Computed band gap and volume per atom for a set of crystals of four elements

The table below lists the band gap and volume per atom of 14 crystals of four elements, as calculated with r2SCAN in the unnamed code. Unlike the other columns, the mean atomic mass comes from the formula of each crystal rather than from the calculations.

```
crystal	structure	band gap (eV)	volume per atom (Å³)	mean atomic mass (u)
La2AlInO6	R-3	4.91	12.45	52
BaTiSO2	P4/mmm	0.87	16.15	50
LaLu2YO6	P4/mmm	1.44	14.73	67
Mg2ZrTi3O10	Cm	3.40	11.88	28
GaIn7Sb7As	Cm	0.00	33.50	113
AlCu2AgTe4	I-42m	0.00	27.67	97
ZrTiNb2N4	I-4m2	0.00	10.79	48
TiAlCoRu	F-43m	0.15	12.94	59
ScInC3N6	R3c	3.21	13.81	25
GaCuTeSe	I2_12_12_1	0.54	24.53	85
NaIn2TlC2	P-6m2	0.00	20.25	80
GaHgTeSe	P4/mmm	0.00	24.73	119
Pb6Te3Se2S	Pmm2	0.69	31.91	151
ZrHfIn3Au3	Fmm2	0.00	19.91	151
```

Looking at the volume per atom column, GaIn7Sb7As stands at the top with 33.50 Å³, whereas ZrTiNb2N4, at 10.79 Å³, has the smallest volume per atom of the table. For most pairs of crystals in the table, the one whose mean atomic mass is higher also has the larger volume per atom. The comparison between ZrHfIn3Au3 and AlCu2AgTe4 departs from this pattern, since ZrHfIn3Au3 has the higher mean atomic mass, 151 u against 97 u, while its volume per atom is smaller, 19.91 Å³ against 27.67 Å³. The 4 crystals that contain tellurium have a mean volume per atom of 27.21 Å³, while the remaining crystals average 16.64 Å³.